**Crystals of three elements and their calculated effective hole mass, band gap and effective electron mass**

For 6 crystals of three elements, the table reports effective hole mass, band gap and effective electron mass as obtained from calculations with RPBE. These calculations were carried out in GPAW. The atomic positions and cell shapes had been optimised with LDA in advance.

```
crystal   structure  hole mass (mₑ)  band gap (eV)  electron mass (mₑ)
Si2CO6           C2             2.8          6.699                0.55
Cs4BrCl3       Pmmm             1.2          5.035                0.53
Rb4BrCl3       Pmmm             1.1          5.206                0.35
MgZn2O3        Imm2             0.7          1.659                0.25
AlIn3O6          R3             2.8          2.088                0.23
MgZn2Se3       Imm2             0.3          2.027                0.15
```

The data show a tendency for the band gap and the effective electron mass to move together. A crystal with a larger band gap mostly has a larger effective electron mass. Rb4BrCl3 runs against this tendency when compared with Cs4BrCl3. Its band gap is larger, with 5.206 eV as opposed to 5.035 eV. Its effective electron mass, however, is smaller, with 0.35 mₑ as opposed to 0.53 mₑ. Of the crystals listed, Si2CO6 has the largest band gap, at 6.699 eV. The smallest band gap belongs to MgZn2O3, at 1.659 eV.